## Band gap and maximum zone-centre phonon frequency without LO shift of crystals that contain silicon

For 6 crystals that contain silicon, we calculated the band gap and maximum zone-centre phonon frequency without LO shift with GFN1-xTB in tblite, and the results are collected in the table below. From the formula alone, the mean atomic mass is fixed, so it is not a computed result.

\begin{tabular}{lrrrr}
\hline
crystal & structure & band gap (eV) & max. phonon at Γ, no LO shift (cm⁻¹) & mean atomic mass (u) \\
\hline
ZrSi3C4 & P3m1 & 0.884 & 821.3 & 28 \\
Si4Ge2SnC3 & R3m & 0.000 & 783.2 & 41 \\
Si5SnN8 & R-3m & 2.213 & 776.1 & 27 \\
NbSi3Ge2C2 & P3m1 & 0.000 & 774.1 & 43 \\
Si5Ge3 & Cmm2 & 0.233 & 435.0 & 45 \\
SiGe7 & Pmm2 & 0.000 & 309.9 & 67 \\
\hline
\end{tabular}

There is a clear tendency for the maximum zone-centre phonon frequency without LO shift to be lower in crystals whose mean atomic mass is higher. For ZrSi3C4 and Si5SnN8, the trend does not hold: the mean atomic mass is 28 u for ZrSi3C4 and 27 u for Si5SnN8, whereas the maximum zone-centre phonon frequency without LO shift is 821.3 cm⁻¹ and 776.1 cm⁻¹, respectively, so the maximum zone-centre phonon frequency without LO shift of ZrSi3C4 is higher.